This page collects maximum shift of a host atom and gap between filled and empty levels for 14 oxygen vacancies. All values come from r2SCAN calculations in VASP 6.6.1.

```
crystal    crystal structure                                               defect  max. shift of a host atom (Å)  gap between filled and empty levels (eV)
HfO2                P4_2/nmc                          O vacancy, cell of 23 atoms                            0.1                                      1.71
Li3TaO4                I-43m  O vacancy (next to 5 Li and 1 Ta), cell of 31 atoms                            0.2                                      1.25
Na14Mn2O9                P-3            O vacancy (site 2 of 3), cell of 24 atoms                            0.2                                      0.45
Rb3CuO2               P2_1/c            O vacancy (7-fold site), cell of 23 atoms                            0.2                                      1.22
ZrTi2GeO8                 Cm            O vacancy (site 3 of 8), cell of 35 atoms                            0.2                                      1.94
Rb2Sn2O3                R-3m                          O vacancy, cell of 27 atoms                            0.2                                      0.66
TiO2                P6_3/mmc            O vacancy (site 2 of 2), cell of 35 atoms                            0.2                                      1.05
TeO2                P4_12_12                          O vacancy, cell of 23 atoms                            0.2                                      1.87
Na2SeO4                 Fddd                          O vacancy, cell of 27 atoms                            0.3                                      3.68
MgV2O6                  C2/m            O vacancy (2-fold site), cell of 26 atoms                            0.4                                      0.58
WO3                     Cmcm            O vacancy (next to 1 W), cell of 31 atoms                            0.4                                      0.00
BaPbO3                  Imma            O vacancy (4-fold site), cell of 29 atoms                            0.4                                      0.00
MoPO5                   P4/n            O vacancy (1-fold site), cell of 27 atoms                            0.5                                      0.77
HfSnO4                I4_1md  O vacancy (next to 2 Hf and 1 Sn), cell of 23 atoms                            0.7                                      2.28
```

Across the table, gap between filled and empty levels and maximum shift of a host atom vary without a clear pattern between them.